Computed mean nearest-neighbour distance, formation energy and band gap for a set of crystals of space group C2 that contain tellurium

Below we give the mean nearest-neighbour distance, formation energy and band gap for 16 crystals of space group C2 that contain tellurium, as calculated with PBEsol in SIESTA.

```
crystal	mean nearest-neighbour distance (Å)	formation energy (eV/atom)	band gap (eV)
Mg4Hg2Te4SeS	2.67	-0.68	1.13
Zn2Ga3InTe8	2.67	-0.29	1.01
Zn2GaIn3Te8	2.71	-0.29	0.86
Zn3Cd6HgTe8Se2	2.66	-0.28	0.63
ZnCdHg4Te6	2.74	-0.17	0.37
Zn4Hg2Te4SeS	2.56	-0.30	0.33
In2Ag2TeS3	2.54	-0.37	0.31
ZnCd6Hg3Te8Se2	2.71	-0.26	0.29
In2Ag2Te3S	2.61	-0.24	0.18
Cd4Hg2Te4SeS	2.70	-0.31	0.15
Ga3In5Te8	2.80	-0.26	0.00
GaSbTe2Se	2.71	-0.12	0.00
BiSbTe2Se	2.87	-0.12	0.00
CoCu2SnTe4	2.54	0.15	0.00
SbAsTe2Se	2.67	0.00	0.00
InSbTe2Se	2.79	-0.15	0.00
```

The 4 crystals that contain antimony have a mean band gap of 0.00 eV, and the remaining ones a mean band gap of 0.44 eV. The band gap and the formation energy run in opposite directions: where the band gap is larger, the formation energy is usually lower. The trend does not hold for ZnCdHg4Te6 and Cd4Hg2Te4SeS. Although the band gap of ZnCdHg4Te6 is larger (0.37 eV against 0.15 eV), its formation energy is higher (-0.17 eV/atom against -0.31 eV/atom).

These results say nothing about whether all the crystals can be made, and several of them are so far only hypothetical.